For 16 crystals that contain gallium, the table gives the Debye temperature and volume per atom as calculated with SevenNet-0+D3(BJ) using SevenNet 0.13.0.

```
crystal	structure	elastic Debye temperature (K)	volume per atom (Å³)
TaGaO4	P2/c	472.8	10.759
GaCuS2	Ama2	285.9	18.437
ZnGa2SiAs4	I-42m	250.8	22.255
Sc2AlGaO6	Cm	592.0	11.052
GaInO3	R-3	455.1	11.393
AlGaIn2S6	P-6m2	257.5	20.852
AlGaCu2O4	P-3m1	484.0	10.528
LuGa2InO6	P-3m1	445.2	11.845
AlGa2InO6	P-3m1	510.0	10.789
Ga2InN3	Immm	517.8	10.789
Sr2CaGa3Ge3H3	R3	230.0	18.063
Y2AlGaO6	R3	556.8	10.765
Lu4NbGaO10	Cc	315.5	14.077
SrLi3GaTe4	P-43m	166.2	30.730
TaNbGa2O8	P2	491.8	10.799
Ga4GeSb2Te	Fmm2	174.5	27.797
```

The volume per atom ranges from 10.528 Å³ for AlGaCu2O4 to 30.730 Å³ for SrLi3GaTe4. Crystals with a higher Debye temperature tend to have a smaller volume per atom, though not in every case. Compared with TaGaO4, Sc2AlGaO6 has the higher Debye temperature (592.0 K against 472.8 K) and still the larger volume per atom (11.052 Å³ against 10.759 Å³). Ga2InN3 and AlGaCu2O4 form a further exception: Ga2InN3 has the higher Debye temperature (517.8 K against 484.0 K), yet its volume per atom is larger than that of AlGaCu2O4 (10.789 Å³ against 10.528 Å³). Averaged over the 9 crystals that contain oxygen, the volume per atom is 11.334 Å³, against 21.275 Å³ for the rest.